Calculations with SevenNet-0, performed in SevenNet, provide the shear modulus and maximum zone-centre phonon frequency without LO shift of the 12 crystals of space group Pmmm shown below.

| crystal | shear modulus (GPa) | max. phonon at Γ, no LO shift (cm⁻¹) |
|---|---|---|
| MgScB4 | 81 | 732.59 |
| Hf2TiNbO8 | 77 | 719.89 |
| Nb4CN3 | 69 | 589.70 |
| MnFeCoPt | 64 | 226.66 |
| Ni2PdPt | 63 | 227.08 |
| Fe2Ni5Pt | 54 | 248.79 |
| MnCoNi5Cu | 51 | 260.39 |
| Ti2Pb2P3F3 | 39 | 394.25 |
| InNiCuPd | 31 | 214.89 |
| InCuAgRh | 30 | 187.08 |
| TiTaAl2 | 25 | 299.18 |
| NiCuPdSb | 18 | 180.52 |

At 732.59 cm⁻¹, MgScB4 has the highest maximum zone-centre phonon frequency without LO shift in the table, and NiCuPdSb, at 180.52 cm⁻¹, has the lowest. Crystals with a higher maximum zone-centre phonon frequency without LO shift generally have a higher shear modulus as well. The tendency does not hold for Ti2Pb2P3F3 and MnFeCoPt: Ti2Pb2P3F3 has the higher maximum zone-centre phonon frequency without LO shift of the two, 394.25 cm⁻¹ against 226.66 cm⁻¹, but its shear modulus, 39 GPa, is lower than that of MnFeCoPt, 64 GPa. In the case of TiTaAl2 and Ni2PdPt, too, the expected relation does not hold. The maximum zone-centre phonon frequency without LO shift of TiTaAl2 is higher (299.18 cm⁻¹ versus 227.08 cm⁻¹ for Ni2PdPt), but the shear modulus of TiTaAl2 is lower (25 GPa versus 63 GPa).